### Crystals of four elements: computed Poisson's ratio, Debye temperature, volume per atom and longitudinal speed of sound

Each row is one of 9 crystals of four elements. The columns hold the Poisson's ratio, Debye temperature, volume per atom and longitudinal speed of sound. We calculated them in MACE 0.3.16 with MACE-MPA-0.

\begin{tabular}{lrrrr}
\hline
crystal & Poisson's ratio & elastic Debye temperature (K) & volume per atom (Å³) & longitudinal speed of sound (km/s) \\
\hline
Ta3Nb3C2S4 (P-3m1) & 0.387 & 294.7 & 14.53 & 5.0 \\
LaTaPb2O6 (C2/m) & 0.344 & 272.6 & 15.84 & 4.2 \\
Zn3CdSe2S2 (R3m) & 0.317 & 261.0 & 23.43 & 4.3 \\
SrHgPCl (Pmm2) & 0.314 & 148.9 & 30.20 & 2.7 \\
Al4Sb2AsP (R3m) & 0.311 & 312.6 & 25.52 & 5.3 \\
Sc2Ga5InN8 (P-42m) & 0.298 & 473.1 & 12.88 & 6.2 \\
Y3Sc2AlN6 (Cm) & 0.286 & 587.3 & 12.85 & 7.6 \\
Ca2Ti2SO5 (Fmm2) & 0.284 & 507.5 & 14.42 & 6.8 \\
HfAl2PbO6 (P4/mmm) & 0.249 & 524.8 & 10.54 & 6.0 \\
\hline
\end{tabular}

The largest volume per atom belongs to SrHgPCl (30.20 Å³). The smallest volume per atom belongs to HfAl2PbO6 (10.54 Å³). In most cases a higher Debye temperature goes with a smaller volume per atom. Take Al4Sb2AsP and LaTaPb2O6. The Debye temperature of Al4Sb2AsP is higher, 312.6 K against 272.6 K. But its volume per atom is larger, 25.52 Å³ against 15.84 Å³. Among the crystals that contain oxygen, 3 in all, the mean volume per atom is 13.60 Å³. Among the others it is 19.90 Å³.